Table: density of states near the Fermi level, Fermi velocity, formation energy and volume per atom for crystals that contain nickel

We look at 14 crystals that contain nickel in this table. The columns hold the density of states near the Fermi level, Fermi velocity, formation energy and volume per atom. Every value was calculated with VASP 6.6.1 using LAK.

| crystal | structure | DOS within 0.2 eV of the Fermi level (states/eV per atom) | mean Fermi velocity (×10⁵ m/s) | formation energy (eV/atom) | volume per atom (Å³) |
|---|---|---|---|---|---|
| TiAl2Ni | P4/mmm | 0.45 | 4.2 | -0.5489 | 14.19 |
| TiNiSi2 | P4/mmm | 0.46 | 4.5 | -0.3663 | 12.85 |
| ZrNiSi2 | P4/mmm | 0.47 | 4.9 | -0.3180 | 14.73 |
| HfNiSi2 | P4/mmm | 0.44 | 5.3 | -0.2747 | 14.35 |
| VNiSi | half-Heusler | 1.04 | 1.6 | -0.2631 | 13.87 |
| TiNi | CsCl type | 1.25 | 3.6 | -0.2612 | 13.91 |
| TaNiSi | half-Heusler | 0.64 | 4.1 | -0.2499 | 15.31 |
| AlNiCu2 | F-43m | 0.40 | 8.1 | -0.2277 | 12.18 |
| NiRuSiGe | P4mm | 0.32 | 5.0 | -0.1724 | 12.87 |
| CoNiSiGe | Pmm2 | 0.51 | 3.1 | -0.0177 | 12.19 |
| AlNiCu2 | R-3m | 0.63 | 4.2 | 0.0155 | 12.55 |
| NiPt2Ru | P4/mmm | 1.48 | 3.1 | 0.0635 | 14.32 |
| Fe2NiSn | F-43m | 0.39 | 5.2 | 0.1018 | 14.21 |
| Ni2AgSn | Heusler | 0.57 | 6.3 | 0.1246 | 15.36 |

The density of states near the Fermi level and the Fermi velocity tend to move in opposite directions in this table. A crystal with a higher density of states near the Fermi level will most often have a lower Fermi velocity. A few may break the pattern. Here is a case that breaks the rule. Ni2AgSn has a density of states near the Fermi level of 0.57 states/eV per atom, TiAl2Ni one of 0.45 states/eV per atom. So the density of states near the Fermi level is higher for Ni2AgSn. Its Fermi velocity is 6.3 ×10⁵ m/s, though, and that is higher than 4.2 ×10⁵ m/s for TiAl2Ni. Take the series TiNiSi2 0.46 states/eV per atom, ZrNiSi2 0.47 states/eV per atom, HfNiSi2 0.44 states/eV per atom. One element is swapped for the next one down its group. The density of states near the Fermi level changes, but not in one direction.